**Calculated ionisation energy and band gap for films that contain nitrogen**

Here we look at 18 films that contain nitrogen. For each one, the table gives the ionisation energy and band gap, calculated with r2SCAN using VASP 6.6.1.

\begin{tabular}{lrrrr}
\hline
crystal & crystal structure & film & ionisation energy (eV) & band gap (eV) \\
\hline
KSeCN(010) & Pbcm & 16.7 Å & 5.83 & 4.18 \\
GaInAsN(11-20) & P3m1 & 7.5 Å & 5.29 & 0.83 \\
MgSiN2(010) & Pna2\_1 & 9.7 Å & 5.67 & 3.47 \\
ScInN2(010) & C2/m & 8.1 Å & 4.25 & 0.18 \\
GaBN2(11-20) & P3m1 & 5.7 Å & 5.35 & 2.25 \\
BN(10-10) & wurtzite & 6.6 Å & 5.89 & 4.83 \\
ScBN2(11-20) & P3m1 & 4.6 Å & 3.28 & 1.60 \\
YSc2InN4(100) & I4/mmm & 11.6 Å & 3.87 & 1.35 \\
ZnSiN2(100) & Pna2\_1 & 13.1 Å & 5.65 & 2.48 \\
Sc5InN6(100) & C2/m & 9.6 Å & 3.57 & 0.95 \\
AlBPN(11-20) & P3m1 & 4.7 Å & 5.56 & 1.75 \\
Hf2N2O(100) & C2/m & 11.1 Å & 4.90 & 2.24 \\
YN(001) & rock salt & 7.3 Å & 3.28 & 0.77 \\
InAlN2(001) & – & 8 Å, In at the surface & 1.80 & 0.33 \\
YSc4N5(001) & I4/m & 4.6 Å & 3.29 & 0.98 \\
Sc2GaN3(100) & Cmc2\_1 & 16.1 Å & 3.04 & 1.37 \\
NaTaN2(11-20) & R-3m & 4.7 Å & 3.72 & 0.72 \\
AlN(10-10) & wurtzite & 10.8 Å & 5.82 & 3.17 \\
\hline
\end{tabular}

There is a tendency in the table: where the ionisation energy is higher, the band gap is usually larger as well. It is a tendency, not a strict law, so some crystals may not follow it. ScInN2(010) does not follow this pattern. Its ionisation energy of 4.25 eV is higher than the 3.04 eV of Sc2GaN3(100), yet its band gap, 0.18 eV, is smaller than that of Sc2GaN3(100) (1.37 eV). Taking the mean ionisation energy over the 6 crystals that contain scandium gives 3.55 eV. For the remaining crystals, the mean is 4.90 eV.